# Table of mean nearest-neighbour distance and formation energy for crystals of space group I4/mmm

The table below lists the mean nearest-neighbour distance and formation energy of 11 crystals of space group I4/mmm, all calculated with PBEsol in GPAW 26.7.0.

```
crystal     mean nearest-neighbour distance (Å)  formation energy (eV/atom)
AlHg3                                      2.99                       0.094
ZrTi2                                      2.80                       0.077
Ge3Te2S                                    2.75                      -0.104
Ta2CuRu                                    2.75                      -0.063
LaMn4Al8                                   2.64                      -0.295
SrRh2P2                                    2.52                      -0.966
CaFe2As2                                   2.46                      -0.579
Ga4Ni                                      2.42                      -0.187
YSc2InN4                                   2.30                      -1.383
Ca2FeCl2O2                                 2.29                      -2.168
LuNi2B2C                                   1.83                      -0.534
```

As a rule of thumb for this table, a higher formation energy goes along with a larger mean nearest-neighbour distance, though not in every case. The tendency does not hold for Ga4Ni and SrRh2P2. Although the formation energy of Ga4Ni is higher (-0.187 eV/atom against -0.966 eV/atom), its mean nearest-neighbour distance is smaller than that of SrRh2P2 (2.42 Å against 2.52 Å). AlHg3 shows the highest formation energy in this set, 0.094 eV/atom, and Ca2FeCl2O2 the lowest, -2.168 eV/atom.